For 11 point defects in crystals that contain oxygen we calculated the maximum atomic spin moment and maximum gap near the Fermi level with MS2 in GPAW. The values are set out in the following table. Relaxed structures from PBE served as the starting point for these calculations.

| crystal | crystal structure | defect | max. spin moment of an atom (μB) | max. gap near the Fermi level (eV) |
|---|---|---|---|---|
| TaAlPb2O6 | P4/mmm | O vacancy (next to 2 Ta), cell of 29 atoms | 0.003 | 0.991 |
| RbClO3 | R3m | 25% Sr | 0.079 | 4.294 |
| SrCu2O2 | I4_1/amd | N-doped, cell of 30 atoms | 0.164 | 1.442 |
| BeO | wurtzite | 12.5% Li, +2.4% biaxial strain in the (0001) plane | 0.165 | 6.982 |
| Cd2Sn3O8 | C2/m | Cd-on-Sn antisite (site 2 of 2), cell of 26 atoms | 0.245 | 0.533 |
| SiO2 | I-42d | Cu interstitial, +1% biaxial strain in the (001) plane, cell of 25 atoms | 0.247 | 1.369 |
| ZnSnO3 | R32 | N-doped, cell of 40 atoms | 0.266 | 1.022 |
| HfTiO4 | Pmma | 12.5% N | 0.287 | 1.169 |
| HgSO4 | – | Al-doped, sheet, cell of 24 atoms | 0.411 | 2.510 |
| Mg2NbAlO6 | R3 | 25% Au | 0.482 | 1.991 |
| Li2NiW2O8 | P-1 | O vacancy (next to 2 Li, 1 Ni and 1 W), cell of 25 atoms | 1.663 | 1.361 |

The maximum atomic spin moment shows no clear dependence on the maximum gap near the Fermi level in these results.